For this numerical experiment the density, band gap and mean nearest-neighbour distance of 8 crystals that contain rubidium were calculated with PBEsol, using VASP 6.6.1, and the results are collected in the following table. No calculation was needed for the mean atomic mass, which is obtained directly from the chemical formula.

```
crystal            density (g/cm³)  band gap (eV)  mean atomic mass (u)  mean nearest-neighbour distance (Å)
CsRbZrI6 (F-43m)               4.7            1.6                   119                                 3.12
RbLiO (Pnma)                   3.6            2.4                    36                                 2.21
RbKMn2O3 (R-3m)                2.9            0.0                    40                                 2.19
RbRu2O6 (Fd-3m)                5.0            0.0                    43                                 2.03
Rb2Sn2O3 (R-3m)                4.7            1.0                    65                                 2.34
RbV2O5 (Pmmn)                  3.6            0.3                    33                                 1.87
Rb2BiAsO6 (Fm-3m)              6.7            0.0                    55                                 2.11
RbW3 (Fm-3m)                  14.8            0.0                   159                                 2.85
```

A general tendency emerges from the data, in that a larger mean nearest-neighbour distance is usually found in crystals with a higher mean atomic mass. An exception to the trend appears when RbRu2O6 is compared with RbLiO. The mean atomic mass of RbRu2O6, 43 u, is higher than that of RbLiO, 36 u, and still its mean nearest-neighbour distance is smaller, 2.03 Å against 2.21 Å.